We ran r2SCAN calculations in VASP 6.6.1 on 12 crystals of space group I4/mmm, and what you see in the table are the resulting effective hole mass and band gap. One thing to keep in mind: the structures were relaxed beforehand with a different method, PBEsol. Keep in mind that the mean atomic mass comes from the formula, not from the calculations.

```
crystal,hole mass (mₑ),mean atomic mass (u),band gap (eV)
Li3PO4,1.429,14.47,3.2
Li3AsO4,1.367,19.97,1.9
Li3SbO4,1.276,25.82,2.5
Li2PtH4,1.257,30.43,2.2
Na2PtH4,2.414,35.01,2.5
Y2Sc3N5,0.361,38.27,0.4
Sc2SeO2,0.494,40.18,1.6
Y2InN3,0.408,55.78,1.2
Ba3Zr2S7,0.797,68.24,0.7
Lu2InN3,0.366,84.46,1.3
CsAuI2Cl,0.133,123.83,0.5
Pb5Te4S,0.118,157.85,0.6
```

- Now compare band gap with effective hole mass: crystals with a larger band gap mostly have a larger effective hole mass too.
- Against the trend, Lu2InN3 has a larger band gap than Ba3Zr2S7, 1.3 eV against 0.7 eV, and an effective hole mass that is smaller, 0.366 mₑ against 0.797 mₑ.
- We can write down one more exception with Pb5Te4S and Y2Sc3N5. The band gap is larger for Pb5Te4S, 0.6 eV compared with 0.4 eV for Y2Sc3N5. For effective hole mass, though, the value of Pb5Te4S, 0.118 mₑ, is smaller than the value of Y2Sc3N5, 0.361 mₑ.